**Computed Debye temperature, bulk modulus and shear modulus in crystals of space group Pm-3**

The table below lists the Debye temperature, bulk modulus and shear modulus of 7 crystals of space group Pm-3, all calculated with PBEsol in Quantum ESPRESSO.

| crystal | elastic Debye temperature (K) | bulk modulus (GPa) | shear modulus (GPa) |
|---|---|---|---|
| TaW7 | 340 | 304 | 125.7 |
| AgPtMo6 | 359 | 268 | 84.2 |
| PtIrMo6 | 373 | 299 | 100.6 |
| PtRhMo6 | 393 | 289 | 101.4 |
| CuPtMo6 | 422 | 275 | 113.1 |
| AlPtMo6 | 462 | 267 | 129.6 |
| Mo6SiGe | 508 | 264 | 134.8 |

The bulk modulus ranges from 264 GPa for Mo6SiGe to 304 GPa for TaW7. A higher Debye temperature generally goes along with a lower bulk modulus in this set. Among the departures from this tendency is PtRhMo6. Its Debye temperature of 393 K exceeds the 359 K of AgPtMo6, whereas its bulk modulus (289 GPa) is higher than the 268 GPa found for AgPtMo6.